Listed below are the gap between filled and empty levels and maximum atomic spin moment of 6 point defects in crystals that contain magnesium, as obtained from calculations at the r2SCAN0 level with VASP 6.6.1. The calculations were performed on structures that had been relaxed with r2SCAN beforehand.

| crystal | crystal structure | defect | gap between filled and empty levels (eV) | max. spin moment of an atom (μB) |
|---|---|---|---|---|
| SrMg2Sb2 | P-3m1 | Al-doped, cell of 30 atoms | 0.351 | 0.082 |
| Mg2SiGeN4 | Pc | 12.5% S | 1.302 | 0.136 |
| Mg2ZnO3 | P-3m1 | Zn vacancy, cell of 23 atoms | 0.000 | 0.260 |
| MgCdS2 | P3m1 | As-doped, cell of 36 atoms | 1.640 | 0.307 |
| MgZnO2 | P3m1 | Cu-doped, cell of 36 atoms | 4.439 | 0.825 |
| MgGeO3 | R-3 | Mn-doped, cell of 40 atoms | 5.186 | 4.591 |

Crystals with a larger gap between filled and empty levels tend to have a larger maximum atomic spin moment as well, although the trend is not without exceptions. An exception is Al-doped SrMg2Sb2. Its gap between filled and empty levels (0.351 eV) is larger than that of the Zn vacancy in Mg2ZnO3 (0.000 eV), yet its maximum atomic spin moment, 0.082 μB, is smaller than the 0.260 μB of the Zn vacancy in Mg2ZnO3. The maximum atomic spin moment ranges from 0.082 μB for Al-doped SrMg2Sb2 to 4.591 μB for Mn-doped MgGeO3. Of the crystals in the table, 3 contain oxygen. Their maximum atomic spin moment averages 1.892 μB, against 0.175 μB for the others.